This section reports the electron affinity and band gap of 11 films that contain oxygen. The values were computed at the LDA level using GPAW 26.7.0. The structures were not relaxed at the level used here. They were relaxed beforehand with PBEsol.

```
crystal         crystal structure                    film  electron affinity (eV)  band gap (eV)
GeSnO4(010)                  Cmmm                  13.1 Å                     6.8            0.9
CdO(110)              zinc blende                  10.7 Å                     5.7            0.4
SrSb2O6(10-11)              P-31m                  10.5 Å                     5.2            2.0
GaNO4(100)                    I-4                   6.8 Å                     5.0            2.5
TiO2(110)                I4_1/amd                  10.7 Å                     4.9            2.3
Cu2O(111)                   Pn-3m                   7.3 Å                     4.2            0.6
SiO2(100)                  rutile                  12.6 Å                     4.1            4.6
Al2O3(11-20)                  R-3                   9.6 Å                     4.1            3.6
MgWO4(110)               I4_1/amd                   9.5 Å                     3.9            3.7
Zr3Hf2O10(001)                  –  8 Å, Hf at the surface                     2.6            3.1
NaHO(010)                  P2_1/m                   6.7 Å                     1.8            2.6
```

The band gap ranges from 0.4 eV for CdO(110) to 4.6 eV for SiO2(100). The table shows a tendency for the electron affinity to decrease as the band gap increases. The tendency does not hold for SiO2(100) and NaHO(010): SiO2(100) has the larger band gap, 4.6 eV against 2.6 eV, but a larger electron affinity, 4.1 eV against 1.8 eV. SrSb2O6(10-11) and Cu2O(111) form a second exception. SrSb2O6(10-11) has the larger band gap of the two, at 2.0 eV against 0.6 eV. Its electron affinity, however, is larger than that of Cu2O(111), at 5.2 eV against 4.2 eV.